Below are the longitudinal speed of sound, minimum optical phonon frequency, transverse speed of sound and Young's modulus for 11 crystals that contain tellurium. I computed every value with r2SCAN in the unnamed code.

\begin{tabular}{lrrrrr}
\hline
crystal & structure & longitudinal speed of sound (km/s) & min. optical phonon at Γ (cm⁻¹) & transverse speed of sound (km/s) & Young's modulus (GPa) \\
\hline
RuTe2 & Pa-3 & 5.1 & 105 & 3.10 & 207 \\
PdTe2 & Pa-3 & 3.7 & 62 & 1.74 & 67 \\
In2Cu2Te3S & C2 & 3.8 & 56 & 2.00 & 61 \\
ZnCu2GeTe4 & I-42m & 3.9 & 55 & 2.10 & 67 \\
InCuTe2 & I-42d & 3.6 & 51 & 1.92 & 57 \\
ScInTe2 & R-3m & 3.4 & 49 & 2.02 & 56 \\
LiBiTe2 & R-3m & 3.0 & 41 & 1.70 & 47 \\
Cd2TeSe & R3m & 3.4 & 31 & 1.61 & 39 \\
Cd4TeSe3 & P3m1 & 3.5 & 25 & 1.61 & 39 \\
ZnHg2Te3 & Imm2 & 3.0 & 21 & 1.53 & 44 \\
KNaAl2Te4 & I422 & 3.1 & 18 & 1.77 & 33 \\
\hline
\end{tabular}

I get the lowest minimum optical phonon frequency for KNaAl2Te4 (18 cm⁻¹) and the highest minimum optical phonon frequency for RuTe2 (105 cm⁻¹). On the whole the Young's modulus goes up with the minimum optical phonon frequency, with some exceptions. Cd2TeSe and ZnHg2Te3 do not fit the trend: minimum optical phonon frequency 31 cm⁻¹ against 21 cm⁻¹, yet Young's modulus 39 GPa against 44 GPa, so the Young's modulus of Cd2TeSe is lower.